# Comparing mean nearest-neighbour distance and formation energy across crystals of space group Amm2

I calculated the mean nearest-neighbour distance and formation energy of 6 crystals of space group Amm2 with rSCAN. The program used was VASP 6.6.1. The results are collected in the table. Some of these crystals exist only on paper. Calculations like ours cannot show whether all of them can be made.

| crystal | mean nearest-neighbour distance (Å) | formation energy (eV/atom) |
|---|---|---|
| In4As3P | 2.602 | -0.376 |
| Mg2Zn2SeS3 | 2.387 | -1.259 |
| NaLaTi2Se6 | 2.535 | -1.359 |
| YSc3In2N6 | 2.250 | -1.367 |
| IrWO5 | 1.891 | -1.518 |
| AlIn3O4 | 2.007 | -1.857 |

- In most cases, a larger mean nearest-neighbour distance goes with a higher formation energy.
- The trend does not hold for NaLaTi2Se6 and Mg2Zn2SeS3. NaLaTi2Se6 has a mean nearest-neighbour distance of 2.535 Å, while Mg2Zn2SeS3 has 2.387 Å. However, NaLaTi2Se6 has a formation energy of -1.359 eV/atom, which is lower than the -1.259 eV/atom of Mg2Zn2SeS3.
- The highest formation energy in the table belongs to In4As3P (-0.376 eV/atom). The lowest formation energy belongs to AlIn3O4 (-1.857 eV/atom).